Calculated band gaps of crystals of three elements

We consider here 7 crystals of three elements, whose band gaps were computed with TPSSh in VASP and are listed in the table that follows. The geometries used here are those obtained from an earlier relaxation with r2SCAN+D3(BJ). The mean atomic mass is not a result of the calculations but follows directly from the chemical formula.

| crystal | structure | band gap (eV) | mean atomic mass (u) |
|---|---|---|---|
| BiSbTe3 | P2/m | 0.644 | 142.71 |
| ZrSeS | P2/m | 1.028 | 67.42 |
| GaIn3S4 | Cm | 1.584 | 67.80 |
| TeH3C4 | P2_1/c | 2.598 | 22.33 |
| H3SeC4 | P2_1/c | 2.995 | 16.25 |
| H3C4S | P2_1/c | 3.233 | 10.39 |
| H3C4O | P2_1/c | 3.536 | 8.38 |

- The band gap and the mean atomic mass broadly move in opposite directions: where the one is larger, the other is usually lower.
- Compare GaIn3S4 with ZrSeS: the band gap is larger for GaIn3S4 (1.584 eV, against 1.028 eV), whereas the mean atomic mass is higher (67.80 u, against 67.42 u).
- The band gap ranges from 0.644 eV for BiSbTe3 to 3.536 eV for H3C4O.